**Calculated defect formation energy, maximum shift of a host atom and outward shift of the neighbours of point defects in crystals that contain nickel**

The table below lists the defect formation energy, maximum shift of a host atom and outward shift of the neighbours of 10 point defects in crystals that contain nickel, as calculated with r2SCAN in the unnamed code.

```
crystal      crystal structure                                                             defect  defect formation energy (eV)  max. shift of a host atom (Å)  mean outward shift of neighbours (Å)
FeCoNi2B4                   Pm                   Ni-on-B antisite (site 3 of 4), cell of 32 atoms                           2.9                          0.207                                 0.032
VCoNiSi3                   R3m         Si-on-Co antisite (next to 7 Si and 1 V), cell of 36 atoms                           2.7                          0.191                                 0.127
NiRuSi2                   P2_1                                       Ru vacancy, cell of 31 atoms                           2.2                          0.168                                −0.064
NiPdSi2                 Pmn2_1                                       Ni vacancy, cell of 31 atoms                           2.0                          0.119                                −0.026
Co3Ni2Si10                R-3m                         Si vacancy (site 3 of 5), cell of 44 atoms                           1.6                          0.041                                −0.023
CaAl2Ni3                P6/mmm                                Al-on-Ni antisite, cell of 36 atoms                           0.6                          0.136                                 0.032
Co2NiSi6                  Immm                                Co-on-Ni antisite, cell of 36 atoms                           0.1                          0.028                                −0.024
Rb4Ni3Pd3S8                 C2                  Ni-on-Pd antisite (site 3 of 3), cell of 36 atoms                          −0.1                          0.142                                −0.133
FeNi4Pd2Pt                P4mm  Fe-on-Ni antisite (next to 4 Ni, 4 Pd and 4 Pt), cell of 32 atoms                          −0.4                          0.034                                 0.010
Al3NiRu                   I4mm                                Ru-on-Ni antisite, cell of 25 atoms                          −0.4                          0.064                                 0.003
```

- For the 5 crystals that contain silicon, the defect formation energy averages 1.7 eV. The other crystals have a mean value of 0.5 eV.
- As a rule, those crystals whose maximum shift of a host atom is larger also have a defect formation energy that is higher.
- An exception is the Ni-on-Pd antisite in Rb4Ni3Pd3S8 compared with the Si vacancy in Co3Ni2Si10. Its maximum shift of a host atom is larger: 0.142 Å versus 0.041 Å. Its defect formation energy is lower: −0.1 eV versus 1.6 eV.